The table covers 16 crystals of space group F222. Each row gives the lattice parameter c and lattice parameter b as calculated with r2SCAN in GPAW.

<table>
<tr><th>crystal</th><th>c (Å)</th><th>b (Å)</th></tr>
<tr><td>GaIn3Te2Se2</td><td>11.74</td><td>11.54</td></tr>
<tr><td>GaIn3Te2S2</td><td>11.64</td><td>11.38</td></tr>
<tr><td>Zr3Hf3Si2O16</td><td>10.01</td><td>10.02</td></tr>
<tr><td>ZrSiGe</td><td>9.07</td><td>8.83</td></tr>
<tr><td>TaSiGe</td><td>8.78</td><td>8.69</td></tr>
<tr><td>TiNbGe4</td><td>8.81</td><td>8.67</td></tr>
<tr><td>NbMoSi2Ge2</td><td>8.68</td><td>8.62</td></tr>
<tr><td>TiTaSi2Ge2</td><td>8.68</td><td>8.51</td></tr>
<tr><td>TiMoSi2Ge2</td><td>8.60</td><td>8.50</td></tr>
<tr><td>TiNbSi2Ge2</td><td>8.73</td><td>8.49</td></tr>
<tr><td>ZrTiSi4</td><td>8.77</td><td>8.49</td></tr>
<tr><td>VMoSi2Ge2</td><td>8.54</td><td>8.44</td></tr>
<tr><td>TiSiGe</td><td>8.65</td><td>8.42</td></tr>
<tr><td>TiVSi2Ge2</td><td>8.56</td><td>8.32</td></tr>
<tr><td>TiTaSi4</td><td>8.60</td><td>8.31</td></tr>
<tr><td>TiVSi4</td><td>8.42</td><td>8.11</td></tr>
</table>

There is a tendency for the lattice parameter c to be larger where the lattice parameter b is larger. NbMoSi2Ge2 has a larger lattice parameter b than ZrTiSi4 (8.62 Å vs. 8.49 Å), yet the lattice parameter c of NbMoSi2Ge2 is smaller: 8.68 Å vs. 8.77 Å. Of these crystals, 13 contain silicon. Their mean lattice parameter b is 8.60 Å, while the others have a mean of 10.53 Å.